**Calculated mean nearest-neighbour distance and surface energy of films that contain arsenic**

The mean nearest-neighbour distance and surface energy of 9 films that contain arsenic in this table come from PET-OMat-S calculations in UPET 0.3.1.

```
crystal           crystal structure   film  mean nearest-neighbour distance (Å)  surface energy (J/m²)
In2AsN(11-20)                  P3m1  7.7 Å                                 2.26                  0.208
Al2AsP(11-20)                  P3m1  9.9 Å                                 2.38                  0.694
Al3Ga2As3P2(100)               Imm2  6.0 Å                                 2.40                  0.751
GaInAs2(100)                 Pmn2_1  4.2 Å                                 2.49                  0.391
TaNb3AsP3(010)                   Cm  8.4 Å                                 2.50                  2.472
NbAs(100)                    I4_1md  6.9 Å                                 2.58                  2.130
AlAs(11-20)               NiAs type  7.5 Å                                 2.60                  0.200
Mg2AsI(11-20)                   R3m  6.7 Å                                 2.61                  0.289
BaRu2As2(101)                I4/mmm  3.9 Å                                 2.64                  1.160
```

No clear trend links the surface energy to the mean nearest-neighbour distance in these crystals. The highest surface energy belongs to TaNb3AsP3(010) (2.472 J/m²), the lowest to AlAs(11-20) (0.200 J/m²).